Calculated minimum direct gap and volume per atom for crystals of four elements

For 9 crystals of four elements, the minimum direct gap and volume per atom were calculated with AM05, using VASP. The results are given in the following table.

| crystal | structure | minimum direct gap (eV) | volume per atom (Å³) |
|---|---|---|---|
| Zn3CdTe2S2 | Cmm2 | 0.8 | 24.985 |
| Al4CdAs4S | R3m | 1.5 | 23.311 |
| Ti2Pt2SiGe | P-4m2 | 0.9 | 16.892 |
| Sr2TiPbO6 | P4/mmm | 0.9 | 13.713 |
| Ca2ZrSnO6 | P4/mmm | 3.1 | 13.462 |
| NaLiNb2O6 | R3 | 3.2 | 11.451 |
| LaAlGa2O6 | R3 | 3.3 | 10.810 |
| ZrHf2GeO8 | Pmm2 | 1.2 | 10.750 |
| Hf2SiGeO8 | I-4 | 4.5 | 9.963 |

- The largest volume per atom in the table is that of Zn3CdTe2S2, at 24.985 Å³, and the smallest is that of Hf2SiGeO8, at 9.963 Å³.
- As a tendency, the crystals whose minimum direct gap is larger show a smaller volume per atom.
- One departure from this concerns Al4CdAs4S and Sr2TiPbO6. Although the minimum direct gap of Al4CdAs4S is larger, at 1.5 eV against 0.9 eV, its volume per atom is larger, at 23.311 Å³ against 13.713 Å³.
- The 6 crystals that contain oxygen have a mean volume per atom of 11.691 Å³. The others have a mean of 21.729 Å³.